The table lists the mean nearest-neighbour distance and density of 15 crystals with the Heusler structure that contain germanium, calculated with PBEsol in GPAW. The mean atomic mass was not a calculated result but followed from the formula.

| crystal | mean nearest-neighbour distance (Å) | mean atomic mass (u) | density (g/cm³) |
|---|---|---|---|
| LiPt2Ge | 2.61 | 117 | 14.3 |
| InCo2Ge | 2.59 | 76 | 9.5 |
| Ru2SiGe | 2.56 | 76 | 9.7 |
| Ni2AgGe | 2.55 | 74 | 9.7 |
| LiAg2Ge | 2.73 | 74 | 7.8 |
| LiPd2Ge | 2.60 | 73 | 9.0 |
| ScRuGe2 | 2.72 | 73 | 7.8 |
| Ni2RuGe | 2.50 | 73 | 10.0 |
| ZnCo2Ge | 2.45 | 64 | 9.3 |
| ZnNi2Ge | 2.48 | 64 | 9.0 |
| FeCo2Ge | 2.45 | 62 | 9.0 |
| MnCo2Ge | 2.45 | 61 | 9.0 |
| VCo2Ge | 2.47 | 60 | 8.6 |
| MnFe2Ge | 2.44 | 60 | 8.9 |
| LiNi2Ge | 2.43 | 49 | 7.4 |

Where the mean atomic mass was higher, the mean nearest-neighbour distance was usually larger too. One exception was Ru2SiGe: its mean atomic mass was higher than that of ScRuGe2 (76 u against 73 u), yet its mean nearest-neighbour distance was smaller (2.56 Å against 2.72 Å). The series LiNi2Ge 2.43 Å, LiPd2Ge 2.60 Å, LiPt2Ge 2.61 Å differed in one element only, taken down a group, and the mean nearest-neighbour distance rose throughout.